# Point defects in crystals that contain nitrogen: calculated maximum gap near the Fermi level and outward shift of the neighbours

Each of the 9 point defects in crystals that contain nitrogen in the table was calculated with r2SCAN+D4 in the unnamed plane-wave code, and the columns give the resulting maximum gap near the Fermi level and outward shift of the neighbours.

```
crystal     crystal structure                                      defect  max. gap near the Fermi level (eV)  mean outward shift of neighbours (Å)
AlN               zinc blende                Al vacancy, cell of 53 atoms                                 2.1                                   0.2
AlGa3In2N6               P3m1  In vacancy (site 1 of 2), cell of 35 atoms                                 0.2                                   0.0
GaInN2                    R3m                In vacancy, cell of 27 atoms                                 0.7                                   0.0
Al4PN3                  P-43m           N-on-P antisite, cell of 64 atoms                                 0.4                                  -0.3
Ga4P3N                  P-4m2   P vacancy (site 1 of 2), cell of 31 atoms                                 0.5                                  -0.1
AgCNO                    Cmcm           C-on-N antisite, cell of 32 atoms                                 1.8                                   0.0
NaLiAsPN4                 I-4          P-on-Li antisite, cell of 32 atoms                                 2.0                                   0.1
In4PN3                  P-43m                 P vacancy, cell of 31 atoms                                 0.2                                  -0.2
Ga5InN6                  P3m1   N vacancy (site 2 of 6), cell of 47 atoms                                 1.9                                  -0.1
```

Most crystals with a larger outward shift of the neighbours also show a larger maximum gap near the Fermi level, although the pattern is not strict. The In vacancy in AlGa3In2N6 has a larger outward shift of the neighbours than the P vacancy in Ga4P3N (0.0 Å against -0.1 Å), yet its maximum gap near the Fermi level is smaller: 0.2 eV against 0.5 eV. The tendency also fails for the In vacancy in GaInN2 relative to the N vacancy in Ga5InN6: despite a larger outward shift of the neighbours (0.0 Å against -0.1 Å), the In vacancy in GaInN2 shows a smaller maximum gap near the Fermi level, namely 0.7 eV against 1.9 eV.